**Density of states near the Fermi level, density and volume per atom for crystals of space group P-3m1**

The table below covers 6 crystals of space group P-3m1. For each one it gives the density of states near the Fermi level, density and volume per atom as I computed them with N12 in VASP 6.6.1.

```json
[
  {"crystal": "CaMn2P2", "DOS within 0.2 eV of the Fermi level (states/eV per atom)": 0.8, "density (g/cm³)": 4.5, "volume per atom (Å³)": 15.7},
  {"crystal": "CaMn2As2", "DOS within 0.2 eV of the Fermi level (states/eV per atom)": 0.7, "density (g/cm³)": 5.7, "volume per atom (Å³)": 17.5},
  {"crystal": "VMo3N4", "DOS within 0.2 eV of the Fermi level (states/eV per atom)": 0.4, "density (g/cm³)": 8.7, "volume per atom (Å³)": 9.4},
  {"crystal": "TaMo3N4", "DOS within 0.2 eV of the Fermi level (states/eV per atom)": 0.4, "density (g/cm³)": 11.0, "volume per atom (Å³)": 9.9},
  {"crystal": "WMo3N4", "DOS within 0.2 eV of the Fermi level (states/eV per atom)": 0.4, "density (g/cm³)": 11.2, "volume per atom (Å³)": 9.8},
  {"crystal": "MgAl2AgAu2", "DOS within 0.2 eV of the Fermi level (states/eV per atom)": 0.3, "density (g/cm³)": 9.6, "volume per atom (Å³)": 16.7}
]
```

- I see a tendency for a higher density of states near the Fermi level to come with a lower density, with a few entries that don't follow it.
- I'd point to WMo3N4 and MgAl2AgAu2 as one exception. The density of states near the Fermi level is 0.4 states/eV per atom for WMo3N4 and 0.3 states/eV per atom for MgAl2AgAu2, while the density is 11.2 g/cm³ for WMo3N4 and 9.6 g/cm³ for MgAl2AgAu2, so the density of WMo3N4 is higher despite its higher density of states near the Fermi level.
- Taking only the 3 crystals that contain molybdenum, the average density of states near the Fermi level is 0.4 states/eV per atom. The remaining crystals average 0.6 states/eV per atom.